## Minimum optical phonon frequency, bulk modulus and elastic constant C44 across a set of crystals that contain manganese

In UPET, with PET-OMat-S+D3(BJ), the minimum optical phonon frequency, bulk modulus and elastic constant C44 were calculated for 6 crystals that contain manganese, and the table reports the results.

| crystal | min. optical phonon at Γ (cm⁻¹) | bulk modulus (GPa) | C44 (GPa) |
|---|---|---|---|
| MgMnTe2 (P3m1) | 30 | 39 | 8 |
| MnBiSbTe4 (R3m) | 33 | 38 | 23 |
| MnBi2Te2Se2 (R-3m) | 32 | 36 | 21 |
| Cs4MnAs2Cl12 (R-3m) | 36 | 17 | 9 |
| CsKMnH6 (F-43m) | 76 | 15 | 5 |
| CsRbMnH6 (F-43m) | 64 | 14 | 5 |

Crystals with a higher bulk modulus mostly have a lower minimum optical phonon frequency. With a bulk modulus of 38 GPa, MnBiSbTe4 exceeds MnBi2Te2Se2 (36 GPa) in this respect, yet the minimum optical phonon frequency of MnBiSbTe4, 33 cm⁻¹, is higher than that of MnBi2Te2Se2, 32 cm⁻¹.